Calculated mean nearest-neighbour distance, effective electron mass and maximum zone-centre phonon frequency without LO shift of crystals that contain oxygen

Listed below are the mean nearest-neighbour distance, effective electron mass and maximum zone-centre phonon frequency without LO shift of 18 crystals that contain oxygen, as calculated with rev-vdW-DF2 using VASP.

```json
[
  {"crystal": "NbBO4 (Cmmm)", "mean nearest-neighbour distance (Å)": 1.606, "electron mass (mₑ)": 0.8, "max. phonon at Γ, no LO shift (cm⁻¹)": 1533},
  {"crystal": "SnPbO3 (P4mm)", "mean nearest-neighbour distance (Å)": 2.152, "electron mass (mₑ)": 0.3, "max. phonon at Γ, no LO shift (cm⁻¹)": 635},
  {"crystal": "MgSn3O4 (P4mm)", "mean nearest-neighbour distance (Å)": 2.147, "electron mass (mₑ)": 0.5, "max. phonon at Γ, no LO shift (cm⁻¹)": 625},
  {"crystal": "Bi2O3 (Fd-3m)", "mean nearest-neighbour distance (Å)": 2.143, "electron mass (mₑ)": 0.6, "max. phonon at Γ, no LO shift (cm⁻¹)": 595},
  {"crystal": "LiAsO2 (P4mm)", "mean nearest-neighbour distance (Å)": 1.927, "electron mass (mₑ)": 0.5, "max. phonon at Γ, no LO shift (cm⁻¹)": 594},
  {"crystal": "PdO2 (CdI2 type)", "mean nearest-neighbour distance (Å)": 2.025, "electron mass (mₑ)": 0.7, "max. phonon at Γ, no LO shift (cm⁻¹)": 567},
  {"crystal": "ZnSnO2 (P2_1/m)", "mean nearest-neighbour distance (Å)": 2.046, "electron mass (mₑ)": 0.4, "max. phonon at Γ, no LO shift (cm⁻¹)": 565},
  {"crystal": "ZnGeO2 (P4mm)", "mean nearest-neighbour distance (Å)": 2.022, "electron mass (mₑ)": 0.9, "max. phonon at Γ, no LO shift (cm⁻¹)": 561},
  {"crystal": "MgCdO2 (P4/nmm)", "mean nearest-neighbour distance (Å)": 2.126, "electron mass (mₑ)": 0.2, "max. phonon at Γ, no LO shift (cm⁻¹)": 559},
  {"crystal": "PbZrO3 (P4mm)", "mean nearest-neighbour distance (Å)": 2.150, "electron mass (mₑ)": 0.3, "max. phonon at Γ, no LO shift (cm⁻¹)": 548},
  {"crystal": "SnO2 (CdI2 type)", "mean nearest-neighbour distance (Å)": 2.116, "electron mass (mₑ)": 0.3, "max. phonon at Γ, no LO shift (cm⁻¹)": 484},
  {"crystal": "SnO (Pmn2_1)", "mean nearest-neighbour distance (Å)": 2.149, "electron mass (mₑ)": 0.3, "max. phonon at Γ, no LO shift (cm⁻¹)": 473},
  {"crystal": "CdSnO2 (P4mm)", "mean nearest-neighbour distance (Å)": 2.224, "electron mass (mₑ)": 0.4, "max. phonon at Γ, no LO shift (cm⁻¹)": 468},
  {"crystal": "CdPbO2 (P4mm)", "mean nearest-neighbour distance (Å)": 2.266, "electron mass (mₑ)": 0.4, "max. phonon at Γ, no LO shift (cm⁻¹)": 464},
  {"crystal": "BaSnO2 (P4/nmm)", "mean nearest-neighbour distance (Å)": 2.406, "electron mass (mₑ)": 0.9, "max. phonon at Γ, no LO shift (cm⁻¹)": 398},
  {"crystal": "SrSnO2 (P4mm)", "mean nearest-neighbour distance (Å)": 2.289, "electron mass (mₑ)": 0.4, "max. phonon at Γ, no LO shift (cm⁻¹)": 363},
  {"crystal": "Ca2SO (P-4m2)", "mean nearest-neighbour distance (Å)": 2.641, "electron mass (mₑ)": 0.5, "max. phonon at Γ, no LO shift (cm⁻¹)": 340},
  {"crystal": "BaO (P4/nmm)", "mean nearest-neighbour distance (Å)": 2.609, "electron mass (mₑ)": 0.4, "max. phonon at Γ, no LO shift (cm⁻¹)": 310}
]
```

Of the crystals listed, NbBO4 has the highest maximum zone-centre phonon frequency without LO shift (1533 cm⁻¹) and BaO the lowest maximum zone-centre phonon frequency without LO shift (310 cm⁻¹). In general, a higher maximum zone-centre phonon frequency without LO shift is accompanied by a smaller mean nearest-neighbour distance. One deviation from the trend is found when SnPbO3 is compared with ZnGeO2: with a higher maximum zone-centre phonon frequency without LO shift (635 cm⁻¹ against 561 cm⁻¹), SnPbO3 nevertheless has a mean nearest-neighbour distance that is larger (2.152 Å against 2.022 Å). The tendency is also not followed by MgSn3O4 and ZnSnO2. A higher maximum zone-centre phonon frequency without LO shift is computed for MgSn3O4 (625 cm⁻¹) than for ZnSnO2 (565 cm⁻¹), whereas the mean nearest-neighbour distance of MgSn3O4, 2.147 Å, is larger than that of ZnSnO2, 2.046 Å.